Table of band gap and ionisation energy for films with (11-20) faces

We calculated the band gap and ionisation energy of 6 films with (11-20) faces with BEEF-vdW in VASP. The table collects the results. All crystal structures were relaxed beforehand with HSE06.

```
crystal,crystal structure,film,band gap (eV),ionisation energy (eV)
La2MgHfO6(11-20),R-3,8.6 Å,3.46,6.0
InHgPSe(11-20),R3m,10.5 Å,0.80,5.6
AlBPN(11-20),P3m1,6.3 Å,2.03,5.6
In4AsP3(11-20),R3m,10.5 Å,0.99,5.4
KZnP(11-20),P6_3/mmc,8.1 Å,1.24,4.0
Mg3N2(11-20),R-3c,5.4 Å,0.21,3.1
```

The ionisation energy ranges from 3.1 eV for Mg3N2(11-20) to 6.0 eV for La2MgHfO6(11-20). The crystals with a larger band gap mostly also have a higher ionisation energy. Compared with InHgPSe(11-20), KZnP(11-20) has the larger band gap (1.24 eV against 0.80 eV), yet its ionisation energy is lower, at 4.0 eV against 5.6 eV.